### Computed median optical transition energy, onset of strong absorption and extinction coefficient at 193 nm for crystals that contain oxygen

This table contains median optical transition energy, onset of strong absorption and extinction coefficient at 193 nm of 8 crystals that contain oxygen, computed at the r2SCAN (shifted to the evGW0@PBEsol gap) level with VASP. Values of mean atomic mass are taken from the formula and were not calculated.

| crystal | median optical transition energy (eV) | onset of absorption above 10 per μm (eV) | mean atomic mass (u) | extinction coefficient at 193 nm |
|---|---|---|---|---|
| SrBi2O6 (P-31m) | 8.93 | 3.67 | 66.8 | 0.56 |
| ZrTiPb2O6 (P4/mmm) | 7.01 | 4.09 | 64.9 | 1.66 |
| LaSeO (Cmce) | 8.24 | 4.11 | 78.0 | 1.21 |
| Ba2TaBiO6 (C2/m) | 8.08 | 4.31 | 76.1 | 1.43 |
| Ba2ZrTiO6 (P4/mmm) | 10.06 | 4.98 | 51.0 | 0.87 |
| Sr2ZrTiO6 (P4/mmm) | 9.99 | 5.33 | 41.0 | 1.19 |
| Ca2ZrTiO6 (P4/mmm) | 9.59 | 5.54 | 31.5 | 0.90 |
| LaSO (Cmce) | 9.75 | 5.68 | 62.3 | 0.49 |

Crystals with a higher median optical transition energy mostly have a lower extinction coefficient at 193 nm. An exception is seen for Sr2ZrTiO6 and SrBi2O6: Sr2ZrTiO6 has the higher median optical transition energy of the two (9.99 eV against 8.93 eV), yet its extinction coefficient at 193 nm is higher (1.19 against 0.56).

ZrTiPb2O6 shows the highest extinction coefficient at 193 nm of the table and LaSO the lowest. No monotonic trend in extinction coefficient at 193 nm is found down the group in the series Ca2ZrTiO6 0.90, Sr2ZrTiO6 1.19, Ba2ZrTiO6 0.87, in which only one element is varied.

Whether all of these crystals can be made is not shown by calculations of this kind, and some exist only on paper.